### Calculated density, mean nearest-neighbour distance and formation energy of crystals of space group I4/mmm that contain tin

For 14 crystals of space group I4/mmm that contain tin we have calculated the density, mean nearest-neighbour distance and formation energy with PBE, using GPAW, and the results are collected in the following table. Unlike the other columns, the mean atomic mass is not calculated but follows from the formula alone.

```
crystal,density (g/cm³),mean nearest-neighbour distance (Å),mean atomic mass (u),formation energy (eV/atom)
Si2Sn,4.9,2.683,58.29,0.39
Al2Sn,4.6,2.916,57.56,0.15
MoSn2,9.3,2.911,111.12,0.13
InCuSn,7.5,2.845,99.03,0.05
CuAgSn,8.5,2.745,96.71,0.04
CuAuSn,11.2,2.721,126.41,-0.11
Ge2SnTe3,6.2,2.981,107.80,-0.12
CoNi2Sn6,8.0,2.697,98.73,-0.14
Mg8Si2GeSn,2.7,2.792,36.83,-0.19
Ge2SnSe3,5.7,2.781,83.48,-0.27
Cd2SnTe3,6.8,3.063,121.05,-0.28
Sn3TeSe2,6.0,3.023,106.95,-0.36
Cd2SnSe3,6.5,2.854,96.74,-0.46
Cd2SnS3,5.5,2.726,73.28,-0.47
```

The highest formation energy in the table belongs to Si2Sn (0.39 eV/atom), the lowest to Cd2SnS3 (−0.47 eV/atom). Between the formation energy and the mean nearest-neighbour distance no clear relation can be seen in this table. It is useful to split the table. The 3 crystals that contain cadmium average −0.40 eV/atom in formation energy, while the others average −0.04 eV/atom.